### Crystals that contain oxygen: formation energy, density and mean nearest-neighbour distance

Below are the formation energy, density and mean nearest-neighbour distance of 18 crystals that contain oxygen. All values were calculated with PBEsol using SIESTA 5.4.2.

| crystal | formation energy (eV/atom) | density (g/cm³) | mean nearest-neighbour distance (Å) |
|---|---|---|---|
| Ba2SrO3 (P-3m1) | -2.84 | 5.81 | 2.676 |
| Rb2Sn2O3 (R-3m) | -1.49 | 4.69 | 2.358 |
| PbSbO3 (Fm-3m) | -1.23 | 8.46 | 2.229 |
| HfSnO4 (R-3m) | -2.68 | 9.10 | 2.183 |
| KLaZrSnO6 (I-4) | -2.86 | 5.92 | 2.182 |
| Zn3CdO4 (R-3m) | -1.52 | 7.47 | 2.155 |
| Sr2ZrTiO6 (P4mm) | -3.50 | 5.24 | 2.103 |
| BaSrTi2O6 (Pmm2) | -3.41 | 5.64 | 2.086 |
| HfTiO2 (P-6) | -2.85 | 9.54 | 2.081 |
| Co2Cu3O5 (R-3m) | -0.67 | 7.10 | 2.059 |
| Rb2IBrO6 (Cm) | -1.00 | 4.60 | 2.031 |
| Zn3Cd2O5 (R3m) | -1.40 | 6.30 | 2.011 |
| MgNb2O5 (Cmcm) | -2.63 | 4.85 | 1.963 |
| ScInCu2O4 (C2/m) | -1.84 | 5.48 | 1.910 |
| TiWO5 (I4mm) | -2.48 | 4.26 | 1.848 |
| Al5Ga3C2O8 (P1) | -1.97 | 3.49 | 1.835 |
| MgZnSiO4 (Imma) | -2.55 | 4.50 | 1.791 |
| GeO2 (P6_322) | -1.51 | 3.36 | 1.760 |

The formation energy and the mean nearest-neighbour distance don't seem to be connected in any clear way here. The 3 crystals that contain strontium have a mean formation energy of -3.25 eV/atom, compared with -1.91 eV/atom for the rest.